In the following table, 13 crystals that contain nickel are compared by their Fermi velocity and density of states near the Fermi level, as calculated with PBE in Elk 10.4.9. Before these calculations, all structures had been relaxed using PBEsol. No calculation is involved in the mean atomic mass, which is obtained from the formula of each crystal.

| crystal | structure | mean atomic mass (u) | mean Fermi velocity (×10⁵ m/s) | DOS within 0.2 eV of the Fermi level (states/eV per atom) |
|---|---|---|---|---|
| AlNiRh | P3m1 | 62.86 | 4.5 | 0.6 |
| NiMo | R-3m | 77.32 | 4.2 | 1.2 |
| FeNi | P4/mmm | 57.27 | 4.6 | 0.6 |
| AlNi | R-3m | 42.84 | 6.4 | 0.4 |
| NiWMo2 | Cmm2 | 108.61 | 4.6 | 0.8 |
| Ni2Mo | Immm | 71.11 | 3.9 | 0.7 |
| Ni2SiGe | Pmm2 | 54.53 | 5.8 | 0.3 |
| NiN | zinc blende | 36.35 | 4.9 | 0.9 |
| Ni2GeP | P-6m2 | 55.25 | 5.3 | 0.5 |
| NiIrRu2 | P3m1 | 113.26 | 4.0 | 1.0 |
| NiCuTeSe | R3m | 82.20 | 5.5 | 0.6 |
| AlNiCu | P3m1 | 49.74 | 4.9 | 0.5 |
| VNi2 | Immm | 56.11 | 3.5 | 0.9 |

Values of the density of states near the Fermi level extend from 1.2 states/eV per atom in the case of NiMo to 0.3 states/eV per atom in the case of Ni2SiGe. There is a general tendency for the density of states near the Fermi level to be lower when the Fermi velocity is higher. The tendency does not hold for NiN and AlNiRh: NiN has the higher Fermi velocity of the two, 4.9 ×10⁵ m/s against 4.5 ×10⁵ m/s, but its density of states near the Fermi level, 0.9 states/eV per atom, is higher than that of AlNiRh, 0.6 states/eV per atom. Separating the 3 crystals that contain molybdenum from the rest gives mean density of states near the Fermi level values of 0.9 states/eV per atom and 0.6 states/eV per atom respectively.